## Substitution energy and change in volume per atom for antimony-doped crystals that contain tellurium

Below are substitution energy and change in volume per atom of 16 antimony-doped crystals that contain tellurium. All values were calculated with PET-OMat-S in UPET 0.3.1.

```
crystal       crystal structure                                                              defect  substitution energy (eV)  change in volume (%)
ReMoTe2S2                  Imm2                                          Sb-doped, cell of 24 atoms                      2.43                  6.87
Mg3TeS2                    P3m1                                          Sb-doped, cell of 24 atoms                      2.98                  1.83
Cd4TeSeS2                  Pmm2                                          Sb-doped, cell of 32 atoms                      1.97                  1.58
Sr5TeSe4                   I4/m                                          Sb-doped, cell of 40 atoms                      2.90                  1.57
CdPbTeSe                    R3m  Sb-doped, +3% biaxial strain in the (0001) plane, cell of 28 atoms                      1.22                  0.85
Pb2TeSe                     P-1                                          Sb-doped, cell of 32 atoms                      1.58                  0.80
Zn4TeS3                   P-43m                                          Sb-doped, cell of 32 atoms                      1.72                  0.51
Mg2Cd3Te3Se2                 Cm                                          Sb-doped, cell of 30 atoms                      1.51                  0.22
Cd2TeSe                    P3m1                                          Sb-doped, cell of 36 atoms                      1.42                  0.20
ZnTe                zinc blende                                          Sb-doped, cell of 32 atoms                      1.24                  0.15
TiRuTe             half-Heusler                                          Sb-doped, cell of 24 atoms                      0.15                  0.07
SrTe                  rock salt                                          Sb-doped, cell of 32 atoms                      2.08                 -0.07
Zn2BeHgTe4                 Pmm2                                          Sb-doped, cell of 32 atoms                      0.85                 -0.11
MgHgTeSe                    R3m                                          Sb-doped, cell of 32 atoms                      1.04                 -0.28
MnCd3Te4                   Pmm2                                          Sb-doped, cell of 32 atoms                      1.26                 -0.34
SnPb3TeSe3                   Cm                                          Sb-doped, cell of 32 atoms                      1.00                 -0.42
```

Sb-doped Mg3TeS2 has the highest substitution energy in the table, 2.98 eV, and Sb-doped TiRuTe the lowest, 0.15 eV. Where the substitution energy is higher, the change in volume per atom is usually larger too. An exception: Sb-doped SrTe has a higher substitution energy than Sb-doped CdPbTeSe (2.08 eV against 1.22 eV), while its change in volume per atom is smaller (-0.07 % against 0.85 %). Neutral defects only. Atoms are exchanged with the pure elements.